### Calculated minimum direct gap, electron affinity and ionisation energy for films with (010) faces

For 10 films with (010) faces, the minimum direct gap, electron affinity and ionisation energy were calculated with BLYP, using SIESTA 5.4.2. The results are collected in the table that follows. Before these calculations, the structures were relaxed with a different method, PBEsol.

| crystal | crystal structure | film | minimum direct gap (eV) | electron affinity (eV) | ionisation energy (eV) |
|---|---|---|---|---|---|
| GeSnO4(010) | Cmmm | 6.6 Å | 1.3 | 6.133 | 7.40 |
| YTaO4(010) | P2/c | 16.3 Å | 4.2 | 3.137 | 7.23 |
| ZrHfO4(010) | Pmmn | 7.1 Å | 3.5 | 2.047 | 5.53 |
| ZrTiPb2O6(010) | Amm2 | 8.0 Å | 2.9 | 2.228 | 5.03 |
| Ga3SbAs2(010) | Cc | 3.6 Å | 1.8 | 3.175 | 4.71 |
| Sc2AlInN4(010) | Cm | 7.8 Å | 0.5 | 3.010 | 3.50 |
| Ta2WMoN4(010) | Cm | 6.1 Å | 0.2 | 3.197 | 3.38 |
| ScAlN2(010) | C2/m | 7.6 Å | 0.8 | 2.602 | 3.31 |
| Sc3AlN4(010) | C2/m | 7.7 Å | 0.6 | 2.293 | 2.89 |
| TaNO(010) | P2_1/c | 7.5 Å | 0.7 | 2.111 | 2.85 |

The spread in ionisation energy is bounded by TaNO(010), at 2.85 eV, and GeSnO4(010), at 7.40 eV. As a rule, though not without exceptions, the ionisation energy rises with the minimum direct gap. One departure from the rule concerns TaNO(010) and Ta2WMoN4(010). Although TaNO(010) has the larger minimum direct gap (0.7 eV, compared with 0.2 eV), its ionisation energy of 2.85 eV is lower than the 3.38 eV of Ta2WMoN4(010). The 5 crystals that contain nitrogen have a mean ionisation energy of 3.19 eV, the others one of 5.98 eV.